### Summary: formation energy, band gap and mean nearest-neighbour distance of crystals that contain magnesium

Using SIESTA with RPBE, I calculated the formation energy, band gap and mean nearest-neighbour distance of 12 crystals that contain magnesium, and these are the values. I list the mean atomic mass for reference. It comes from the formula, not from the calculations. I expect the RPBE band gaps to be somewhat small, since they are usually below measured ones.

```
crystal           formation energy (eV/atom)  mean atomic mass (u)  band gap (eV)  mean nearest-neighbour distance (Å)
Mg3ZnO4 (Cmmm)                        -2.397                  25.3            3.1                                2.155
MgO (Pm-3n)                           -2.535                  20.2            2.9                                2.026
MgAl2S4 (spinel)                      -1.167                  29.5            2.6                                2.462
MgZnO2 (P3m1)                         -1.980                  30.4            1.9                                2.024
MgAlInS4 (Imma)                       -0.969                  42.0            1.7                                2.506
MgIn2S4 (spinel)                      -0.811                  54.6            1.7                                2.579
Mg5TeSe2S2 (R3m)                      -1.210                  47.1            1.5                                2.588
MgSiN2 (P3m1)                         -0.764                  20.1            1.3                                1.808
Mg2PbSe3 (P-3m1)                      -1.034                  82.1            1.2                                2.878
Mg2CdSe3 (P-3m1)                      -1.010                  66.3            1.0                                2.823
Mg3In3Ge2 (Pm)                        -0.037                  70.3            0.0                                2.938
Lu2Mg9Sc (P-3m1)                      -0.023                  51.1            0.0                                3.243
```

Crystals with a larger mean nearest-neighbour distance mostly have a higher mean atomic mass as well. Compared with MgZnO2, Mg3ZnO4 has a larger mean nearest-neighbour distance (2.155 Å against 2.024 Å) and still a mean atomic mass that is lower (25.3 u against 30.4 u). Lu2Mg9Sc likewise does not follow the tendency when compared with Mg2PbSe3. Its mean nearest-neighbour distance is larger (3.243 Å versus 2.878 Å), but its mean atomic mass is lower (51.1 u versus 82.1 u). The mean nearest-neighbour distance ranges from 1.808 Å for MgSiN2 to 3.243 Å for Lu2Mg9Sc.